Below are 11 crystals that contain tantalum. The columns give their transverse speed of sound, bulk modulus and density. These values come from PET-OMat-S calculations in UPET 0.3.1.

```
crystal         structure  transverse speed of sound (km/s)  bulk modulus (GPa)  density (g/cm³)
TaV4FeO12            Cmmm                               4.3              216.82            5.456
TaCrN2               Pmm2                               4.0              282.15           11.303
TiTaMoP3             P3m1                               3.8              173.34            7.595
Ta4CrC5              R-3m                               3.7              278.17           12.902
Zr4Ta2CN5            P3m1                               3.5              240.07            9.148
TaNbCrN3             P3m1                               3.2              266.76           10.034
TaVNi6             P2_1/m                               2.9              213.94           10.323
Ta2NbSiC2            I4mm                               2.9              195.47            9.899
Ta3Ir4MoSi4            Pm                               2.7              252.82           14.220
TaRe2              I4/mmm                               2.6              289.79           19.091
TaTlPt       half-Heusler                               1.9              145.83           15.260
```

TaV4FeO12 has the highest transverse speed of sound in the table, at 4.3 km/s. TaTlPt has the lowest, at 1.9 km/s. Crystals with a higher density mostly have a lower transverse speed of sound. This is a tendency, not a strict rule. Compare Ta4CrC5 with Ta2NbSiC2. The density is higher for Ta4CrC5, at 12.902 g/cm³ against 9.899 g/cm³. The transverse speed of sound of Ta4CrC5, 3.7 km/s, is nevertheless higher than that of Ta2NbSiC2, 2.9 km/s.

These results do not tell us whether every crystal here can be made. Some of them exist only on paper.